## Computed change in volume per atom and distance to the site's neighbours of point defects in crystals that contain oxygen

This log entry collects the change in volume per atom and distance to the site's neighbours of 9 point defects in crystals that contain oxygen, calculated at the MACE-MPA-0 level in MACE.

| crystal | crystal structure | defect | change in volume (%) | mean distance to neighbours (Å) |
|---|---|---|---|---|
| LiTaO3 | R3c | Hg-doped, cell of 40 atoms | 3.6 | 2.4379 |
| Ba2ZnTeO6 | Fm-3m | Sb-doped, cell of 40 atoms | 3.3 | 2.2233 |
| Zn5CdO6 | P3m1 | 20% In | 6.2 | 2.2007 |
| HfGeO4 | Cmmm | B-doped, −0.8% biaxial strain in the (010) plane, cell of 24 atoms | 3.7 | 2.1380 |
| IrO2 | P4_2/mnm | S-doped, cell of 24 atoms | 3.7 | 2.1290 |
| TiRuO4 | P-42_1m | 6.25% N | 1.5 | 2.0804 |
| Ba2ScTaO6 | Pmm2 | N-doped, cell of 40 atoms | −0.2 | 1.9975 |
| Mn3BiO8 | R-3m | C-doped, cell of 24 atoms | 2.4 | 1.9605 |
| Ti4SN4O | Cm | C-doped, cell of 30 atoms | −0.5 | 1.9448 |

Set side by side, change in volume per atom and distance to the site's neighbours mostly move in the same direction, a larger change in volume per atom going with a larger distance to the site's neighbours. Not every pair follows the tendency. The change in volume per atom of S-doped IrO2 is larger than that of Sb-doped Ba2ZnTeO6 (3.7 % versus 3.3 %), while its distance to the site's neighbours of 2.1290 Å is smaller than the 2.2233 Å of Sb-doped Ba2ZnTeO6. The largest change in volume per atom in the table belongs to Zn5CdO6 with 20% In (6.2 %), the smallest change in volume per atom to C-doped Ti4SN4O (−0.5 %).